## Results for sheets that contain vanadium: net spin moment per atom and density of states near the Fermi level

The following table holds the net spin moment per atom and density of states near the Fermi level of 8 sheets that contain vanadium. Each value was obtained from an r2SCAN+rVV10 calculation in VASP 6.6.1. The calculations start from structures relaxed with another method, PBE+D3(BJ).

| crystal | form | net moment per atom (μB) | DOS within 0.2 eV of the Fermi level (states/eV per atom) |
|---|---|---|---|
| VSn2S6 | single layer | 0.11 | 0.1 |
| VSnSeS3 | 2 layers | 0.16 | 0.4 |
| HfVS4 | single layer | 0.17 | 0.3 |
| VSnSe4 | 2 layers | 0.18 | 0.5 |
| HfVSe4 | 2 layers | 0.19 | 0.3 |
| VPBr | single layer | 0.22 | 0.6 |
| V2CO2 | 3 layers | 0.36 | 0.5 |
| VTe2 | single layer | 0.46 | 0.5 |

At 0.6 states/eV per atom, the density of states near the Fermi level of VPBr is the highest in the table. At the other end stands VSn2S6, with 0.1 states/eV per atom. Crystals with a higher density of states near the Fermi level tend to have a larger net spin moment per atom as well. The tendency does not hold for VPBr and VTe2. Although the density of states near the Fermi level is higher for VPBr, at 0.6 states/eV per atom compared with 0.5 states/eV per atom, its net spin moment per atom of 0.22 μB is smaller than the 0.46 μB of VTe2. A mean density of states near the Fermi level of 0.3 states/eV per atom holds for the 3 crystals that contain sulfur. The rest have a mean of 0.5 states/eV per atom.